Each row below is one of 16 crystals that contain phosphorus, with its elastic constant C12, elastic constant C11, mean nearest-neighbour distance and Debye temperature as calculated by MACE using MACE-MPA-0.

| crystal | structure | C12 (GPa) | C11 (GPa) | mean nearest-neighbour distance (Å) | elastic Debye temperature (K) |
|---|---|---|---|---|---|
| Al2Ga4PN5 | P3m1 | 77.94 | 225.5 | 1.97 | 548 |
| AlP | Pa-3 | 55.95 | 137.5 | 2.33 | 502 |
| TaPO5 | P4/nmm | 53.42 | 311.2 | 1.62 | 500 |
| GaB2P3 | P3m1 | 62.77 | 160.8 | 2.06 | 494 |
| Al4AsP3 | R3m | 65.30 | 159.7 | 2.39 | 474 |
| RbNiP3O9 | R3 | 33.13 | 78.6 | 1.66 | 420 |
| AlGa4InP6 | R3 | 57.92 | 133.4 | 2.40 | 385 |
| Al3SbP2 | P3m1 | 53.88 | 129.2 | 2.42 | 385 |
| Al4SbAs2P | R3m | 52.34 | 124.7 | 2.46 | 352 |
| Mg3Ni3P4 | P-43m | 76.81 | 125.5 | 2.36 | 349 |
| SnP2 | Pa-3 | 29.36 | 112.9 | 2.33 | 330 |
| CuSnP2 | I-42d | 52.64 | 80.1 | 2.36 | 266 |
| In5As2P3 | I-4m2 | 32.98 | 103.1 | 2.61 | 251 |
| Th2PIO2 | P4mm | 22.43 | 155.5 | 2.63 | 237 |
| MnSnPN | P3m1 | 37.23 | 72.1 | 2.06 | 237 |
| KSrIn3P4 | P-43m | 28.55 | 58.5 | 2.79 | 158 |

Looking at Debye temperature and elastic constant C11 side by side, most crystals with a higher Debye temperature also show a higher elastic constant C11. The trend does not hold for RbNiP3O9 and Th2PIO2. RbNiP3O9 has a higher Debye temperature than Th2PIO2 (420 K and 237 K). Its elastic constant C11 of 78.6 GPa is still lower than the 155.5 GPa of Th2PIO2.